A table of formation energy, maximum atomic spin moment and density for crystals of space group R3m that contain selenium

For 14 crystals of space group R3m that contain selenium, the formation energy, maximum atomic spin moment and density were calculated with PBEsol using VASP, and the results are given below.

| crystal | formation energy (eV/atom) | max. spin moment of an atom (μB) | density (g/cm³) |
|---|---|---|---|
| Co3Sn2SeS | -0.3705 | 0.306 | 8.0 |
| Co3Sn2SeO | -0.4264 | 0.348 | 8.3 |
| FeCuTeSe | 0.0213 | 2.544 | 7.7 |
| CrCuSe2 | -0.3255 | 2.927 | 6.2 |
| CrGeTeSe | -0.0674 | 3.561 | 6.4 |
| CrCdSe2 | -0.2455 | 3.580 | 5.2 |
| CrCdTeSe | -0.1042 | 3.629 | 5.5 |
| KMnSe2 | -0.6791 | 3.758 | 4.5 |
| MnCuTeSe | -0.1083 | 3.822 | 7.1 |
| MnCdSeS | -0.4139 | 4.199 | 5.9 |
| Mn5SeS4 | -0.3191 | 4.215 | 3.7 |
| CaMnSeS | -1.1894 | 4.307 | 4.1 |
| Mn4PbTe4Se | 0.0443 | 4.331 | 5.4 |
| NaGdSeS | -1.7824 | 6.774 | 5.0 |

NaGdSeS has the largest maximum atomic spin moment in the table, 6.774 μB, and Co3Sn2SeS has the smallest, 0.306 μB. As a tendency, the maximum atomic spin moment decreases as the density increases, so crystals with a higher density mostly show a smaller maximum atomic spin moment. Compared with CrCdSe2, MnCuTeSe has a higher density (7.1 g/cm³ against 5.2 g/cm³) but a larger maximum atomic spin moment (3.822 μB against 3.580 μB), which runs against the trend.